**Calculated minimum direct gap and formation energy of crystals that contain oxygen**

For 8 crystals that contain oxygen, the table gives the minimum direct gap and formation energy as obtained from PBE calculations carried out with VASP 6.6.1. Unlike the other columns, the mean atomic mass needs no calculation. It is fixed by the formula alone.

```
crystal                    minimum direct gap (eV)  formation energy (eV/atom)  mean atomic mass (u)
ZrTiO4 (Pmc2_1)                               2.97                      −3.182                 33.85
Ba4Zr5SnO15 (Cmmm)                            3.12                      −3.104                 54.57
Ba2NaLaTi4O12 (P4/mmm)                        1.80                      −3.056                 41.00
Mg4Ta2O9 (P-3c1)                              4.25                      −2.852                 40.21
LaTiAlPbO6 (F-43m)                            2.75                      −2.789                 51.70
PbTiO3 (cubic perovskite)                     1.65                      −2.301                 60.61
Ga3InO6 (R-3)                                 1.91                      −1.719                 42.00
SnSO5 (Pnma)                                  0.23                      −1.258                 32.97
```

The largest minimum direct gap in the table belongs to Mg4Ta2O9 (4.25 eV), the smallest to SnSO5 (0.23 eV). If the crystals are compared in pairs, the one with the larger minimum direct gap mostly has the lower formation energy.

Mg4Ta2O9 and ZrTiO4 show that the rule can fail. The minimum direct gap is larger for Mg4Ta2O9 (4.25 eV) than for ZrTiO4 (2.97 eV), whereas the formation energy is higher for Mg4Ta2O9 (−2.852 eV/atom) than for ZrTiO4 (−3.182 eV/atom). One more exception involves LaTiAlPbO6 and Ba2NaLaTi4O12. If we compare the two, the minimum direct gap of LaTiAlPbO6 is larger, 2.75 eV against 1.80 eV. Its formation energy, however, is higher: −2.789 eV/atom for LaTiAlPbO6 and −3.056 eV/atom for Ba2NaLaTi4O12.